### Crystals of space group P31m that contain tin, band gap, density and lattice parameter a

The band gap, density and lattice parameter a in this table come from r2SCAN calculations in VASP 6.6.1 and cover 8 crystals of space group P31m that contain tin. The mean atomic mass is not a calculated result. It follows from the formula.

| crystal | band gap (eV) | density (g/cm³) | a (Å) | mean atomic mass (u) |
|---|---|---|---|---|
| SiGe6Sn5 | 0.00 | 5.4 | 7.35 | 88.12 |
| SiGe8Sn3 | 0.00 | 5.2 | 7.18 | 80.44 |
| GeSn6C5 | 0.37 | 6.6 | 6.38 | 70.41 |
| Si5Ge4Sn3 | 0.00 | 4.5 | 7.07 | 65.59 |
| SiSn5C6 | 1.73 | 6.4 | 6.03 | 57.81 |
| Si5Sn | 0.42 | 3.2 | 6.85 | 43.19 |
| Si6SnC5 | 0.95 | 3.8 | 5.64 | 28.94 |
| Si5SnC6 | 2.81 | 4.1 | 5.46 | 27.60 |

On the whole, band gap falls as lattice parameter a rises in this table, with some exceptions. One exception is SiSn5C6: its lattice parameter a is larger than that of Si6SnC5 (6.03 Å against 5.64 Å), yet its band gap is larger (1.73 eV against 0.95 eV).